Data set: films that contain vanadium and their surface energy and mean nearest-neighbour distance

Below are 19 films that contain vanadium. Their surface energy and mean nearest-neighbour distance were computed at the PET-OMat-S level with UPET 0.3.1.

| crystal | crystal structure | film | surface energy (J/m²) | mean nearest-neighbour distance (Å) |
|---|---|---|---|---|
| VCr2Te4(001) | C2/m | 12.3 Å | 0.784 | 2.665 |
| Nb5V2(100) | C2/m | 13.9 Å | 2.057 | 2.610 |
| VNiPt(001) | C2/c | 6.4 Å | 2.046 | 2.550 |
| V3Cu2(001) | I4/mmm | 13.7 Å | 1.930 | 2.548 |
| TiVSi4(001) | P2/c | 8.1 Å | 2.324 | 2.472 |
| V8Pt(101) | I4/mmm | 5.7 Å | 2.600 | 2.471 |
| VNi3(100) | I4/mmm | 7.1 Å | 2.694 | 2.431 |
| V2MnCoSb2(11-20) | R3m | 8.3 Å | 1.411 | 2.429 |
| VNi2(100) | Immm | 5.0 Å | 2.709 | 2.420 |
| NbVS4(010) | Cmmm | 8.3 Å | 0.162 | 2.308 |
| VCoNiSi3(11-20) | R3m | 7.6 Å | 1.927 | 2.299 |
| Ta2VC3(001) | Immm | 18.5 Å | 2.941 | 2.158 |
| Ta2NbV2C5(010) | Immm | 8.8 Å | 1.082 | 2.102 |
| Ti5VC6(010) | C2/m | 4.5 Å | 3.446 | 2.086 |
| VW2N3(010) | Amm2 | 7.1 Å | 2.193 | 2.085 |
| NbVC(11-20) | P3m1 | 6.1 Å | 2.936 | 2.022 |
| VN(11-20) | WC type | 6.9 Å | 3.102 | 1.986 |
| NbVO4(100) | I-4m2 | 5.8 Å | 0.873 | 1.917 |
| LaVO4(110) | I4_1/amd | 5.3 Å | 0.582 | 1.849 |

Of all the crystals, VCr2Te4(001) has the largest mean nearest-neighbour distance, with 2.665 Å. At the other end stands LaVO4(110), with 1.849 Å. We look for a trend between the mean nearest-neighbour distance and the surface energy. This table shows none. Take Ta2NbV2C5(010) (mean nearest-neighbour distance 2.102 Å) and Ti5VC6(010) (mean nearest-neighbour distance 2.086 Å). These values are close. The surface energies, 1.082 J/m² and 3.446 J/m², are not.